### Shear modulus, maximum zone-centre phonon frequency without LO shift and mean nearest-neighbour distance, computed for crystals of space group Pmn2_1

Here are 9 crystals of space group Pmn2_1, and for each one we've got the shear modulus, maximum zone-centre phonon frequency without LO shift and mean nearest-neighbour distance, computed with PET-OMat-S using UPET.

| crystal | shear modulus (GPa) | max. phonon at Γ, no LO shift (cm⁻¹) | mean nearest-neighbour distance (Å) |
|---|---|---|---|
| Ta2VN3 | 219 | 680 | 2.161 |
| NbTeO | 33 | 458 | 2.325 |
| VW2N3 | 182 | 689 | 2.138 |
| CoCuGe2 | 39 | 256 | 2.380 |
| RuAsN | 135 | 597 | 1.981 |
| ZrGeO4 | 103 | 760 | 1.965 |
| NiPdSn2 | 30 | 199 | 2.623 |
| Ti2Ag2SiGe | 53 | 337 | 2.552 |
| GaAlSb2 | 28 | 302 | 2.691 |

Mean nearest-neighbour distance and maximum zone-centre phonon frequency without LO shift mostly pull in opposite directions in this table. It doesn't hold for Ta2VN3 compared with RuAsN. Its mean nearest-neighbour distance is larger (2.161 Å against 1.981 Å), yet its maximum zone-centre phonon frequency without LO shift, at 680 cm⁻¹, is higher than that of RuAsN, at 597 cm⁻¹. Take the 3 crystals that contain nitrogen: mean maximum zone-centre phonon frequency without LO shift 655 cm⁻¹. The others: mean maximum zone-centre phonon frequency without LO shift 385 cm⁻¹.